Computed maximum atomic spin moment and gap between filled and empty levels of boron-doped crystals that contain oxygen

The table covers 6 boron-doped crystals that contain oxygen. Their maximum atomic spin moment and gap between filled and empty levels were not measured but calculated, using PBEsol as implemented in CP2K. Relaxed structures were taken from prior r2SCAN calculations.

```
crystal     crystal structure                            defect  max. spin moment of an atom (μB)  gap between filled and empty levels (eV)
CaGe2O5                  Pbam         B-doped, cell of 32 atoms                              0.48                                      0.66
Mg2SiO4                Cmc2_1         B-doped, cell of 42 atoms                              0.62                                      0.78
ScGaSiGeO7                 P1         B-doped, cell of 44 atoms                              0.56                                      0.40
Si2GeSnO8                  P1         B-doped, cell of 24 atoms                              0.49                                      0.35
ZnMoO4                      –  B-doped, sheet, cell of 36 atoms                              0.63                                      0.12
MgSiO3                   Cmcm         B-doped, cell of 60 atoms                              0.52                                      0.11
```

The gap between filled and empty levels and the maximum atomic spin moment showed no clear relation in this table. Averaged over the 3 crystals that contain germanium, the maximum atomic spin moment was 0.51 μB. For the remaining crystals the mean was 0.59 μB.